With VASP, the elastic constant C11 and electronic permittivity were computed at the PBEsol level for 10 crystals of three elements, which are collected in the following table.

```
crystal         structure  C11 (GPa)  electronic relative permittivity
BaZrO3   cubic perovskite      322.6                              4.94
Li2GeN2            I4/mmm       63.7                              4.35
ZnSiN2               R-3m      544.1                              6.74
CdAl2O4            spinel      241.0                              3.75
ScCuS2               P3m1      163.0                             10.99
BaHF         half-Heusler       73.1                              2.96
Na3AgO2              R-3m       54.2                              3.66
K2CaH4             I4/mmm       46.7                              3.03
KTlBr2              P-3m1       22.5                              3.61
Zr3HfO8             P-4m2      379.8                              5.48
```

Among the listed crystals, the electronic permittivity of ScCuS2 is highest and that of BaHF is lowest, with 10.99 and 2.96 respectively. A tendency is seen for the elastic constant C11 to be higher where the electronic permittivity is higher. One deviation is found for ScCuS2 and BaZrO3. The electronic permittivity is 10.99 for ScCuS2 and 4.94 for BaZrO3, while the elastic constant C11 is 163.0 GPa and 322.6 GPa, so the elastic constant C11 of ScCuS2 is lower despite its higher electronic permittivity.